### Crystals of three elements and their computed maximum atomic spin moment, Fermi velocity and density of states near the Fermi level

I calculated the maximum atomic spin moment, Fermi velocity and density of states near the Fermi level of 17 crystals of three elements with WC, using FLEUR MaX-R8.1, and put the results in the table below. The crystal structures come from a prior PBEsol relaxation. The mean atomic mass column comes straight from the chemical formula, not from the calculations.

```
crystal  structure  max. spin moment of an atom (μB)  mean atomic mass (u)  mean Fermi velocity (×10⁵ m/s)  DOS within 0.2 eV of the Fermi level (states/eV per atom)
MnCo2Ge    Heusler                              2.92                 61.36                             5.1                                                      0.315
MnNi2Sn    Heusler                              3.45                 72.76                             4.4                                                      0.666
CoCu2Sn       P4mm                              0.76                 76.18                             4.0                                                      0.598
GaCoCu2       P4mm                              0.29                 63.94                             3.8                                                      0.524
SrFeO2      P4/mmm                              2.62                 43.87                             3.6                                                      0.482
Al2CoNi       P2/m                              0.59                 42.90                             3.4                                                      0.716
FeCo2Ni       P2/m                              2.54                 58.10                             3.0                                                      0.875
FeCo2Pd       C2/m                              2.76                 70.03                             2.8                                                      1.042
Fe2CoPd       Pmmm                              2.73                 69.26                             2.8                                                      1.018
FeCoPt        Imm2                              2.73                103.29                             2.7                                                      1.114
FeCoCu        P3m1                              1.99                 59.44                             2.7                                                      1.060
Fe2CoCu       Pmmm                              2.38                 58.54                             2.7                                                      0.955
FeCoPd        Imm2                              2.77                 73.73                             2.5                                                      1.078
FeCoNi        P3m1                              2.28                 57.82                             2.4                                                      1.302
TiTaCu2     P4/mmm                              0.25                 88.98                             2.1                                                      1.015
Fe2PdRu     P4/mmm                              2.78                 79.80                             2.0                                                      1.567
VCo2Sn     Heusler                              1.03                 71.88                             1.5                                                      1.113
```

For these entries the mean atomic mass and the maximum atomic spin moment look unrelated, at least without a clear trend one way or the other. The mean atomic mass of MnNi2Sn (72.76 u) is very close to that of VCo2Sn (71.88 u). Their maximum atomic spin moment is not: I get 3.45 μB and 1.03 μB.

MnNi2Sn has the largest maximum atomic spin moment in the table at 3.45 μB, and TiTaCu2 has the smallest maximum atomic spin moment at 0.25 μB. Taking only the 5 crystals that contain copper, the average maximum atomic spin moment is 1.13 μB. The remaining crystals average 2.43 μB.